Table 1 lists the mean nearest-neighbour distance, density, elastic constant C11 and Debye temperature of 6 crystals that contain germanium, calculated at the PW91 level with SIESTA.

| crystal | structure | mean nearest-neighbour distance (Å) | density (g/cm³) | C11 (GPa) | elastic Debye temperature (K) |
|---|---|---|---|---|---|
| LuIn2Ge | P4/mmm | 3.066 | 8.6 | 94 | 190.95 |
| Ca3GeAs | Pm-3m | 2.970 | 2.7 | 80 | 276.05 |
| Ca3GeP | Pm-3m | 2.912 | 2.4 | 83 | 319.60 |
| Ti2Pt2SiGe | P-4m2 | 2.569 | 9.2 | 263 | 333.81 |
| Ca3GeN | Pm-3m | 2.608 | 3.1 | 103 | 419.31 |
| Si3Ge5 | P-43m | 2.451 | 4.1 | 126 | 420.16 |

A higher elastic constant C11 is, for most entries, accompanied by a higher density. One departure from this trend involves Ca3GeP and Ca3GeAs: although the elastic constant C11 of Ca3GeP is higher (83 GPa versus 80 GPa), its density, 2.4 g/cm³, is lower than that of Ca3GeAs, 2.7 g/cm³. Moving down the group in the series Ca3GeN 103 GPa, Ca3GeP 83 GPa, Ca3GeAs 80 GPa, the elastic constant C11 falls at every step.